Computed band gaps, crystals that contain magnesium

The table gives band gaps for 7 crystals that contain magnesium, calculated with PBE+D3(BJ) in VASP 6.6.1. Relaxation of the structures was done first, with r2SCAN. Mean atomic mass is taken from the formula rather than calculated.

```
crystal,structure,mean atomic mass (u),band gap (eV)
MgSiO3,P2_1/c,20,4.889
Mg4ZnCdO6,Pm,31,2.500
MgZn2CdSi2O8,C2/m,32,2.306
SrMg3,P6_3/mmc,40,0.000
SrMg,P4/mmm,56,0.000
MgZnSe2,P3m1,62,1.659
Sr7Mg,P-6m2,80,0.000
```

- Broadly, as the band gap rises here, the mean atomic mass falls.
- MgZnSe2 and SrMg3 are an exception. The band gap of MgZnSe2, 1.659 eV, exceeds that of SrMg3, 0.000 eV, yet the mean atomic mass of MgZnSe2 is higher: 62 u against 40 u.
- Mean band gap: 0.000 eV for the 3 crystals that contain strontium, 2.839 eV for the rest.